The table below lists the maximum atomic spin moment, substitution energy and maximum gap near the Fermi level of 11 lead-doped crystals, as calculated with r2SCAN in the unnamed plane-wave code.

| crystal | crystal structure | defect | max. spin moment of an atom (μB) | substitution energy (eV) | max. gap near the Fermi level (eV) |
|---|---|---|---|---|---|
| MnBi2Se4 | C2/m | Pb-doped, cell of 28 atoms | 4.37 | -0.2 | 0.95 |
| Y2O3 | Ia-3 | Pb-doped, cell of 40 atoms | 0.20 | 7.7 | 2.93 |
| Zn2GaNO2 | Cmc2_1 | Pb-doped, cell of 36 atoms | 0.19 | 3.9 | 0.61 |
| SrSc2O4 | Cmcm | Pb-doped, cell of 42 atoms | 0.19 | 7.9 | 1.36 |
| Lu3GaO6 | R-3 | Pb-doped, cell of 40 atoms | 0.16 | 4.8 | 1.93 |
| ScN | zinc blende | Pb-doped, cell of 32 atoms | 0.16 | 5.8 | 1.68 |
| Y3In2N5 | R-3m | Pb-doped, cell of 30 atoms | 0.16 | 2.4 | 0.84 |
| LaYAl2O6 | R32 | Pb-doped, cell of 40 atoms | 0.15 | 9.3 | 2.24 |
| GaInSe2 | – | Pb-doped, sheet, cell of 32 atoms | 0.15 | 1.4 | 0.71 |
| Ga2Te5 | I4/m | Pb-doped, cell of 56 atoms | 0.12 | 1.0 | 0.55 |
| Cs4AgAu3O4 | Fmm2 | Pb-doped, cell of 36 atoms | 0.05 | 0.7 | 1.06 |

A larger maximum gap near the Fermi level is generally accompanied by a higher substitution energy in this table. The tendency does not hold in every case. Compare Pb-doped Cs4AgAu3O4 and Pb-doped Zn2GaNO2: the former has the larger maximum gap near the Fermi level (1.06 eV against 0.61 eV), but its substitution energy is lower (0.7 eV against 3.9 eV).

The defects are taken to be neutral, and their energies refer to atoms exchanged with the pure elements.